Calculated elastic constant C12, elastic constant C11, density and elastic constant C33 of crystals of space group P-4m2

We look at 16 crystals of space group P-4m2 in this table. The columns hold the elastic constant C12, elastic constant C11, density and elastic constant C33. Every value was calculated with VASP using PBEsol.

| crystal | C12 (GPa) | C11 (GPa) | density (g/cm³) | C33 (GPa) |
|---|---|---|---|---|
| Al4AsP3 | 35.34 | 151 | 2.72 | 121.84 |
| KYMgN2 | 62.28 | 102 | 2.82 | 54.36 |
| Al2CO | 79.51 | 326 | 3.06 | 160.19 |
| B2PN | 40.21 | 516 | 3.21 | 504.83 |
| Ga3InP4 | 29.81 | 150 | 4.36 | 123.99 |
| MgCuO2 | 187.83 | 264 | 4.70 | 99.52 |
| GaAlN2 | 51.50 | 384 | 4.74 | 275.46 |
| Zn4Se3S | 33.74 | 117 | 5.10 | 92.14 |
| MgZnCd2Te4 | 23.50 | 67 | 5.29 | 55.15 |
| NaZnCuTe2 | 23.46 | 78 | 5.41 | 72.24 |
| YInN2 | 69.81 | 198 | 5.78 | 138.25 |
| Co2NF | 61.43 | 251 | 6.27 | 332.19 |
| ZnHgSe2 | 33.89 | 87 | 6.89 | 75.20 |
| TlCuTe2 | 27.47 | 70 | 7.07 | 59.20 |
| Nb2Co2SiGe | 131.44 | 351 | 7.62 | 351.78 |
| ZrHfN2F2 | 236.98 | 328 | 8.27 | 458.56 |

Which crystal has the highest density? It is ZrHfN2F2, at 8.27 g/cm³. The lowest belongs to Al4AsP3, at 2.72 g/cm³. Look at the density and elastic constant C33 columns side by side. No clear trend appears in this set. Now group the crystals. Take the 3 that contain phosphorus. Their density averages 3.43 g/cm³. For the rest, the average is 5.62 g/cm³.